The table below lists the calculated Young's modulus, lattice parameter a and Poisson's ratio of 17 crystals with the cubic perovskite structure. All values were obtained with MACE-MPA-0 in MACE.

| crystal | Young's modulus (GPa) | a (Å) | Poisson's ratio |
|---|---|---|---|
| KPbCl3 | 22 | 5.7038 | 0.324 |
| CsCdBr3 | 31 | 5.6448 | 0.282 |
| NaMnF3 | 68 | 4.2104 | 0.318 |
| SrPbO3 | 147 | 4.2866 | 0.280 |
| BaRuO3 | 162 | 4.0635 | 0.329 |
| BaNbO3 | 186 | 4.1509 | 0.302 |
| AlGaO3 | 187 | 3.7116 | 0.294 |
| BaTaO3 | 188 | 4.1341 | 0.307 |
| TiInO3 | 189 | 3.9384 | 0.354 |
| KNbO3 | 251 | 4.0569 | 0.237 |
| BaTiO3 | 261 | 4.0314 | 0.247 |
| SrTiO3 | 269 | 3.9433 | 0.242 |
| CaGeO3 | 279 | 3.7870 | 0.199 |
| ScAlO3 | 314 | 3.6325 | 0.258 |
| YAlO3 | 314 | 3.7114 | 0.226 |
| SrSiO3 | 354 | 3.6924 | 0.207 |
| YBO3 | 365 | 3.5012 | 0.242 |

Of all entries, CaGeO3 shows the lowest Poisson's ratio, 0.199, and TiInO3 the highest, 0.354. The Young's modulus and the Poisson's ratio tend to move in opposite directions: a higher Young's modulus usually comes with a lower Poisson's ratio. Against this trend, TiInO3 has a higher Young's modulus than CsCdBr3 (189 GPa versus 31 GPa), and still the Poisson's ratio of TiInO3 is higher: 0.354 against 0.282.